**Crystals that contain nitrogen compared by elastic constant C33, Debye temperature, density of states near the Fermi level and density**

For 18 crystals that contain nitrogen, the elastic constant C33, Debye temperature, density of states near the Fermi level and density given here were calculated with PBEsol, using Quantum ESPRESSO 7.5.

| crystal | structure | C33 (GPa) | elastic Debye temperature (K) | DOS within 0.2 eV of the Fermi level (states/eV per atom) | density (g/cm³) |
|---|---|---|---|---|---|
| TiMoN2 | P4/mmm | 650 | 673 | 0.56 | 7.5 |
| ZrMoCN | P4/mmm | 560 | 697 | 0.46 | 8.0 |
| HfTiN2 | P4/mmm | 648 | 647 | 0.39 | 10.1 |
| Zr2HfTiN4 | P4/mmm | 620 | 657 | 0.38 | 8.6 |
| TiNbCN | P4/mmm | 692 | 847 | 0.37 | 6.8 |
| HfTi2CN2 | I4/mmm | 648 | 732 | 0.37 | 8.4 |
| HfGeN2 | P4/mmm | 391 | 430 | 0.36 | 10.1 |
| HfNbCN | P4/mmm | 617 | 616 | 0.35 | 11.0 |
| ZrTaCN | P4/mmm | 625 | 621 | 0.32 | 10.9 |
| ZrHf3N4 | P4/mmm | 625 | 543 | 0.30 | 12.4 |
| TaWN | P4/nmm | 585 | 480 | 0.25 | 17.1 |
| Pb2HN | R-3m | 80 | 211 | 0.24 | 10.6 |
| MgZr2IN3 | P4/mmm | 141 | 418 | 0.22 | 5.9 |
| VN | WC type | 955 | 1069 | 0.15 | 6.5 |
| CdGeN2 | R3m | 297 | 371 | 0.14 | 6.6 |
| NbN | WC type | 811 | 784 | 0.12 | 8.3 |
| YSc2N3 | P-3m1 | 402 | 772 | 0.03 | 5.0 |
| YSc2N3 | I4/mmm | 390 | 770 | 0.03 | 5.0 |

Crystals with a higher elastic constant C33 tend, on the whole, to have a higher Debye temperature as well. ZrHf3N4 and YSc2N3 (I4/mmm) illustrate that the relation is not strict: ZrHf3N4 has the higher elastic constant C33 of the two (625 GPa against 390 GPa), yet the lower Debye temperature (543 K against 770 K). HfTiN2 and YSc2N3 (P-3m1) likewise depart from the tendency: HfTiN2 has the higher elastic constant C33 (648 GPa against 402 GPa), but its Debye temperature of 647 K is lower than that of YSc2N3 (P-3m1), which is 772 K. Of the crystals listed, 3 contain niobium. Their elastic constant C33 averages 707 GPa, while the remaining crystals average 508 GPa.